In this experiment the maximum gap near the Fermi level, change in volume per atom and distance to the site's neighbours of 11 point defects in crystals that contain magnesium were computed with PBEsol, and VASP was used for all runs. The table collects the results.

\begin{tabular}{lrrrrr}
\hline
crystal & crystal structure & defect & max. gap near the Fermi level (eV) & change in volume (\%) & mean distance to neighbours (Å) \\
\hline
Mg2OsH6 & Fm-3m & Sr-doped, cell of 36 atoms & 3.03 & 6.16 & 2.499 \\
Mg2GeO4 & spinel & B-doped, cell of 56 atoms & 2.95 & -1.83 & 1.537 \\
Mg5ZnO6 & Cmmm & Cu-doped, cell of 48 atoms & 2.02 & 0.08 & 2.130 \\
Mg2AlIN2 & I-4m2 & Ga-doped, cell of 30 atoms & 1.72 & 0.02 & 1.997 \\
Mg2ZnCdS4 & R3m & Br-doped, cell of 32 atoms & 1.64 & 2.37 & 2.716 \\
MgIn2S4 & I4\_1/amd & Se-doped, cell of 28 atoms & 1.55 & 0.92 & 2.666 \\
KMgP & Cmme & Ba-doped, −4.5\% biaxial strain in the (110) plane, cell of 24 atoms & 1.51 & 0.29 & 3.500 \\
MgO & R-3m & 12.5\% F & 1.19 & 12.58 & 2.373 \\
BaSrMgTeO6 & F-43m & 8.33\% N & 1.08 & 1.11 & 2.052 \\
Mg3HgSe2S2 & P3m1 & 25\% As & 0.22 & -0.02 & 2.623 \\
MgCdO2 & P-4m2 & Cu-doped, cell of 32 atoms & 0.21 & -0.47 & 1.979 \\
\hline
\end{tabular}

In the maximum gap near the Fermi level column, the top value is found for Sr-doped Mg2OsH6 and the bottom value for Cu-doped MgCdO2, 3.03 eV and 0.21 eV respectively. Sorting by change in volume per atom does not put the maximum gap near the Fermi level values into any recognisable order.